The minimum direct gaps of crystals that contain gallium

VASP was used with HSE06 to calculate the minimum direct gaps of 9 crystals that contain gallium. The table gives the results. The crystal structures were relaxed beforehand with r2SCAN. The mean atomic mass comes from the formula alone. No calculation is needed for it.

\begin{tabular}{lrrr}
\hline
crystal & structure & mean atomic mass (u) & minimum direct gap (eV) \\
\hline
GaIn3Te2S2 & F222 & 91.69 & 0.41 \\
MgScGa & half-Heusler & 46.33 & 0.58 \\
GaAs & zinc blende & 72.32 & 1.36 \\
AgGaS2 & R3m & 60.43 & 1.85 \\
GaAlP2 & P3m1 & 39.66 & 2.49 \\
ScAl2GaS6 & R3 & 36.10 & 2.65 \\
LiGaC & half-Heusler & 29.56 & 2.84 \\
Al5GaN6 & P31m & 24.06 & 5.19 \\
GaBO3 & R-3c & 25.71 & 6.23 \\
\hline
\end{tabular}

The minimum direct gap is largest for GaBO3 and smallest for GaIn3Te2S2. The values are 6.23 eV and 0.41 eV. The mean atomic mass tends to fall as the minimum direct gap rises. It is mostly lower where the minimum direct gap is larger. Check GaAs and MgScGa for yourself. GaAs has the larger minimum direct gap (1.36 eV, against 0.58 eV for MgScGa), yet its mean atomic mass (72.32 u) is higher than that of MgScGa (46.33 u).